Below are the calculated elastic constant C33 and lattice parameter a of 6 crystals of space group P3m1 that contain arsenic. The calculations used SevenNet-l3i5+D3(BJ) as implemented in SevenNet 0.13.0.

```
crystal    C33 (GPa)   a (Å)
GaAlAs2          132  4.0096
Al4SbAs3         115  4.0767
Al4BiAs3         111  4.0768
CaLiGaAs2         77  4.1295
AlIn2As3         102  4.2215
AlIn3As4          97  4.2425
```

The largest lattice parameter a in the table belongs to AlIn3As4 (4.2425 Å), the smallest to GaAlAs2 (4.0096 Å). On the whole, elastic constant C33 and lattice parameter a move in opposite directions here: where the elastic constant C33 is higher, the lattice parameter a is mostly smaller. The tendency does not hold for AlIn2As3 and CaLiGaAs2. Although the elastic constant C33 of AlIn2As3 is higher (102 GPa compared with 77 GPa), its lattice parameter a of 4.2215 Å is larger than the 4.1295 Å of CaLiGaAs2.